**Calculated volume per atom, density and formation energy of crystals of space group R3**

Here we have 6 crystals of space group R3. For each one the table gives the volume per atom, density and formation energy. These are calculated values, from PET-OMAD-S runs in UPET 0.3.1.

```
crystal,volume per atom (Å³),density (g/cm³),formation energy (eV/atom)
Ta3V3GaGe,15.0,11.6,-0.2150
InAu4Sb,19.6,14.5,-0.0351
Pt3TeSe3S2,20.1,9.3,-0.3879
Ag3SBr,21.2,6.8,-0.1618
Si3Sn,23.1,3.7,0.0926
Si2SnPbS6,26.4,3.6,-0.4204
```

Start with the extremes. InAu4Sb has the highest density in the table, at 14.5 g/cm³. Si2SnPbS6 has the lowest, at 3.6 g/cm³. A rough rule holds in this set. A higher density tends to come with a smaller volume per atom. Treat it as a tendency only.

Here is a case that breaks the rule. InAu4Sb has a density of 14.5 g/cm³, Ta3V3GaGe one of 11.6 g/cm³. So the density is higher for InAu4Sb. Its volume per atom is 19.6 Å³, though, and that is larger than 15.0 Å³ for Ta3V3GaGe. InAu4Sb is denser than Ta3V3GaGe, even though its volume per atom is larger. The reason is that its atoms are heavier on average: 171 u against 105 u. Density is mean atomic mass over volume per atom, so the heavier atoms win.